# Crystals of two elements: effective hole mass and effective electron mass

Each row of the table is one of 9 crystals of two elements. The columns give the effective hole mass and effective electron mass. All entries were obtained with GLLB-SC in GPAW. The geometries come from a prior relaxation with HSE06+D3.

| crystal | structure | hole mass (mₑ) | electron mass (mₑ) |
|---|---|---|---|
| MoS2 | P6_3/mmc | 0.82 | 0.629 |
| TiS3 | P2_1/m | 0.71 | 0.768 |
| SnSe2 | P6_3mc | 0.50 | 0.341 |
| HfS3 | P2_1/m | 0.97 | 0.629 |
| GaSe | P-6m2 | 0.38 | 0.151 |
| SnS2 | CdI2 type | 0.63 | 0.491 |
| HfSe2 | CdI2 type | 0.29 | 0.503 |
| SO2 | Aea2 | 2.37 | 3.139 |
| Te2C | P4_2/mnm | 0.72 | 0.856 |

Sorted by effective electron mass, the table starts with GaSe at 0.151 mₑ. It ends with SO2 at 3.139 mₑ. In most pairs of crystals, the one with the larger effective electron mass also has the larger effective hole mass. An exception appears with HfSe2 and SnSe2. With 0.503 mₑ, HfSe2 has the larger effective electron mass, while SnSe2 has 0.341 mₑ. The effective hole mass of HfSe2, 0.29 mₑ, is smaller than the 0.50 mₑ of SnSe2.